For 9 films with (100) faces we list here the density of states near the Fermi level and work function, which were obtained from calculations with r2SCAN, carried out in GPAW 26.7.0. Before these calculations were made, the structures had been relaxed with a different method, PBEsol.

\begin{tabular}{lrrrr}
\hline
crystal & crystal structure & film & DOS within 0.2 eV of the Fermi level (states/eV per atom) & work function (eV) \\
\hline
TiSi(100) & Cmmm & 9.0 Å & 0.703 & 3.89 \\
CoReB(100) & Pnma & 8.3 Å & 0.780 & 5.34 \\
BaMg2Ge2(100) & – & 9 Å, Mg at the surface & 0.286 & 3.09 \\
TiTaNi2Si4(100) & – & 8 Å, Ta at the surface & 0.461 & 4.47 \\
Zr3Ga2(100) & P4/mbm & 10.9 Å & 1.172 & 3.74 \\
CoPdGe2(100) & Pmn2\_1 & 8.5 Å & 0.559 & 4.57 \\
Nb2AsP(100) & Imm2 & 10.1 Å & 0.525 & 4.67 \\
Al3Cu2Ir(100) & Cmmm & 8.4 Å & 0.254 & 4.67 \\
WSiGe(100) & Ibam & 12.0 Å & 0.563 & 4.54 \\
\hline
\end{tabular}

Among these crystals the density of states near the Fermi level is highest for Zr3Ga2(100), at 1.172 states/eV per atom, and lowest for Al3Cu2Ir(100), at 0.254 states/eV per atom. The density of states near the Fermi level and the work function of these crystals do not appear to be related in any clear way.